Listed below are the Poisson's ratio, transverse speed of sound, bulk modulus and volume per atom of 17 crystals that contain magnesium. None of the values is taken from experiment: each was calculated with PET-MAD-S 1.6, with UPET 0.3.1 used for the runs.

```
crystal        structure  Poisson's ratio  transverse speed of sound (km/s)  bulk modulus (GPa)  volume per atom (Å³)
NaMgSb            P4/nmm           0.1879                               2.6                  29                27.200
MgCd4Te5             R3m           0.3780                               1.4                  37                34.896
MgTe              P6_422           0.3257                               2.0                  41                30.180
Mg2CdBi2           P-3m1           0.4227                               1.0                  42                28.614
Li4Mg8Ga3Ag        Pm-3m           0.1895                               3.3                  42                17.987
Mg3Sn           P6_3/mmc           0.3405                               2.2                  47                22.273
Mg6Se5S             P3m1           0.3401                               2.4                  49                25.744
Mg6Al3BS12            Pm           0.2818                               3.3                  51                20.010
Mg6TeSeS4           P3m1           0.3346                               2.7                  51                24.896
MgSiSbAs      I2_12_12_1           0.2859                               2.6                  52                26.675
MgCuSe2             P3m1           0.3742                               1.8                  53                23.308
Mg2GaAgSe2S2      Pmn2_1           0.3478                               2.2                  54                23.862
MgZnCd2TeS3           Pm           0.3556                               2.0                  55                25.420
Mg3Zn3SeS5          P3m1           0.3237                               2.8                  63                21.642
MgZn4SeS4            R3m           0.3098                               2.7                  68                20.810
MgSnN2              P3m1           0.2820                               3.6                 126                14.088
MgGeN2              P3m1           0.2458                               4.4                 137                11.956
```

On the whole, a higher bulk modulus is accompanied by a smaller volume per atom, though some exceptions occur. If MgZnCd2TeS3 is compared with Li4Mg8Ga3Ag, the tendency is seen to be reversed. The bulk modulus of MgZnCd2TeS3 (55 GPa) is higher than that of Li4Mg8Ga3Ag (42 GPa), whereas its volume per atom (25.420 Å³) is larger than that of Li4Mg8Ga3Ag (17.987 Å³). A second departure from the trend is seen for MgSiSbAs and Mg3Sn. Here the higher bulk modulus is held by MgSiSbAs, at 52 GPa as opposed to 47 GPa, whereas its volume per atom of 26.675 Å³ is larger than the value of 22.273 Å³ calculated for Mg3Sn. The bulk modulus ranges from 29 GPa for NaMgSb to 137 GPa for MgGeN2.